This table collects calculated effective electron mass, lattice parameter a and band gap for 6 crystals of space group Fmm2 that contain arsenic. All values come from PBEsol calculations carried out in GPAW 26.7.0.

| crystal | electron mass (mₑ) | a (Å) | band gap (eV) |
|---|---|---|---|
| Al2In2AsP3 | 0.31 | 8.07 | 1.28 |
| Al2In2As3P | 0.08 | 8.22 | 0.87 |
| Na3As2PBr2 | 1.23 | 8.21 | 0.63 |
| Al2Ga2SbAs3 | 0.13 | 8.20 | 0.59 |
| Al3InSb2As2 | 0.09 | 8.48 | 0.50 |
| Al2Ga2BiAs3 | 0.03 | 8.27 | 0.31 |

No crystal in the table exceeds the lattice parameter a of Al3InSb2As2, which is 8.48 Å, and none falls below that of Al2In2AsP3, which is 8.07 Å. Crystals with a larger lattice parameter a tend to have a smaller band gap, although the relation is not strict.

Compared with Al2Ga2SbAs3, Al2In2As3P has the larger lattice parameter a (8.22 Å against 8.20 Å) and yet the larger band gap (0.87 eV against 0.59 eV). The 3 crystals that contain phosphorus have a mean lattice parameter a of 8.17 Å, against 8.32 Å for the others.